**Table of volume per atom and density for crystals that contain palladium**

We calculated the volume per atom and density of 12 crystals that contain palladium with PBE. The calculations were run in Quantum ESPRESSO, and the results are collected in the table below. The mean atomic mass is not a result of the calculations. It follows directly from the chemical formula.

\begin{tabular}{lrrr}
\hline
crystal & mean atomic mass (u) & volume per atom (Å³) & density (g/cm³) \\
\hline
K2PdC2 (P-3m1) & 42 & 24.428 & 2.8 \\
Co2Pd (CdI2 type) & 75 & 12.601 & 9.9 \\
TiPd (CsCl type) & 77 & 16.010 & 8.0 \\
Pd6Si2Ge (P-6) & 85 & 14.799 & 9.6 \\
PdPt2RuSi4 (Pm) & 89 & 14.879 & 9.9 \\
PdRu (P4/mmm) & 104 & 14.493 & 11.9 \\
PdRh (P4/mmm) & 105 & 14.701 & 11.8 \\
AgPd (P4/mmm) & 107 & 16.470 & 10.8 \\
InPd (P-3m1) & 111 & 20.082 & 9.1 \\
PdSb (zinc blende) & 114 & 27.297 & 6.9 \\
LaInPd (P-62m) & 120 & 24.511 & 8.1 \\
PdIrRe6 (P-6m2) & 177 & 14.802 & 19.9 \\
\hline
\end{tabular}

The largest volume per atom in the table belongs to PdSb (27.297 Å³). The smallest volume per atom belongs to Co2Pd (12.601 Å³). As a rule, crystals with a larger volume per atom have a lower density, though the tendency is not strict. Compare PdIrRe6 with Co2Pd: the volume per atom of PdIrRe6 is larger (14.802 Å³ against 12.601 Å³), while its density is higher (19.9 g/cm³ against 9.9 g/cm³). This runs against the tendency. PdIrRe6 is denser than Co2Pd even though it has the larger volume per atom. The reason is that its atoms are heavier on average, 177 u against 75 u, and density is the mean atomic mass divided by the volume per atom. Although the volume per atom of PdPt2RuSi4 (14.879 Å³) is close to that of PdIrRe6 (14.802 Å³), their densities are well apart, at 9.9 g/cm³ and 19.9 g/cm³.